## Calculated effective electron mass and band gap of crystals of four elements

This page collects calculated effective electron mass and band gap for 13 crystals of four elements. The calculations used PBEsol as implemented in Quantum ESPRESSO 7.5. Before these calculations, all structures had been relaxed with PBE.

```
crystal	structure	electron mass (mₑ)	band gap (eV)
Zn2Cd2Te3Se	Pmm2	0.052	0.490
ZnCdSn2O6	Cm	0.171	0.795
CsBa2AsCl2	P-6m2	0.312	0.980
Sc2GaInN4	P3m1	0.199	1.304
K2PH4N	Pm	0.425	2.005
Ag2ReTcO8	I-4	1.162	2.040
ZrSi4GeN8	I-4	0.470	2.241
Na2TaNbO6	R3	0.748	2.743
KAgSiF6	F-43m	0.611	3.232
MgSi2SnO7	C2	0.443	3.236
Al2GaBN4	P3m1	0.313	3.326
ZrHf2SnO8	I-42m	0.850	3.518
BaHfAl2O6	Imm2	1.260	3.894
```

- Of all entries, BaHfAl2O6 reaches the largest effective electron mass with 1.260 mₑ, while Zn2Cd2Te3Se stays at 0.052 mₑ, the smallest value listed.
- There is a general tendency for the effective electron mass to be larger in crystals where the band gap is larger.
- Al2GaBN4 goes against this tendency. Its band gap is larger than that of Ag2ReTcO8 (3.326 eV against 2.040 eV), yet its effective electron mass is smaller (0.313 mₑ against 1.162 mₑ).

Band gaps calculated with PBEsol are usually smaller than measured ones.